### Young's modulus, Debye temperature and lattice parameter a for a set of crystals with the cubic perovskite structure

Calculations with SevenNet-l3i5 in SevenNet 0.13.0 have given us the Young's modulus, Debye temperature and lattice parameter a of 16 crystals with the cubic perovskite structure, which are set out in the table below.

```
crystal,Young's modulus (GPa),elastic Debye temperature (K),a (Å)
KHgCl3,25,168.03,5.34
InCoO3,165,443.99,3.71
HfGeO3,178,423.70,4.09
LaAlO3,285,623.85,3.81
ScAlO3,286,811.23,3.65
TiGeO3,220,613.78,3.88
BaSiO3,263,598.78,3.84
BaSnO3,223,487.90,4.19
BaNbO3,201,474.21,4.15
BaPbO3,151,358.84,4.36
KMgF3,106,526.36,4.05
RbPbI3,18,109.58,6.36
NbPbO3,165,379.09,4.12
BaTiO3,246,572.45,4.03
KSnF3,40,254.50,4.71
ZrGeO3,145,456.80,4.14
```

- The highest Young's modulus in the table belongs to ScAlO3 (286 GPa), and the lowest to RbPbI3 (18 GPa).
- The table suggests that a higher Young's modulus goes, more often than not, with a higher Debye temperature.
- Against this trend, HfGeO3 combines a higher Young's modulus than KMgF3 (178 GPa versus 106 GPa) with a Debye temperature that is lower (423.70 K versus 526.36 K).
- NbPbO3 and ZrGeO3 form a further exception: NbPbO3 has the higher Young's modulus of the two (165 GPa against 145 GPa), yet its Debye temperature of 379.09 K is lower than the 456.80 K of ZrGeO3.
- The 12 crystals that contain oxygen have a mean Young's modulus of 211 GPa, against 47 GPa for the remaining ones.